The following table reports calculated density and band gap for 10 crystals that contain tellurium. The calculations were made with r2SCAN, and VASP was used throughout.

<table>
<tr><th>crystal</th><th>structure</th><th>density (g/cm³)</th><th>band gap (eV)</th></tr>
<tr><td>Mg3TeSe2</td><td>P3m1</td><td>3.48</td><td>2.256</td></tr>
<tr><td>Ga4Te5Se</td><td>P1</td><td>5.31</td><td>1.127</td></tr>
<tr><td>Ge6TeSe5</td><td>C2/m</td><td>5.66</td><td>0.181</td></tr>
<tr><td>Y2SbTe2S</td><td>P-3m1</td><td>5.76</td><td>0.000</td></tr>
<tr><td>Zn2PbTe2Se</td><td>Cm</td><td>6.04</td><td>0.702</td></tr>
<tr><td>Ba2SrTeO6</td><td>R-3</td><td>6.11</td><td>4.248</td></tr>
<tr><td>Zn2HgTe3</td><td>P3m1</td><td>6.42</td><td>0.653</td></tr>
<tr><td>ZnSnTe2</td><td>P-3m1</td><td>6.61</td><td>0.000</td></tr>
<tr><td>PbTeO3</td><td>P2_1/m</td><td>7.19</td><td>2.803</td></tr>
<tr><td>Hg3Te2Se</td><td>Imm2</td><td>7.72</td><td>0.000</td></tr>
</table>

- The values of density lie between 3.48 g/cm³, found for Mg3TeSe2, and 7.72 g/cm³, found for Hg3Te2Se.
- For the crystals listed, knowledge of the density gives little indication of the band gap.
- With respect to density, Zn2PbTe2Se and Ba2SrTeO6 are almost alike, at 6.04 g/cm³ and 6.11 g/cm³. With respect to band gap, they are not: 0.702 eV against 4.248 eV.

Whether each of these crystals can actually be prepared is not established by such calculations. Some are known only as theoretical structures.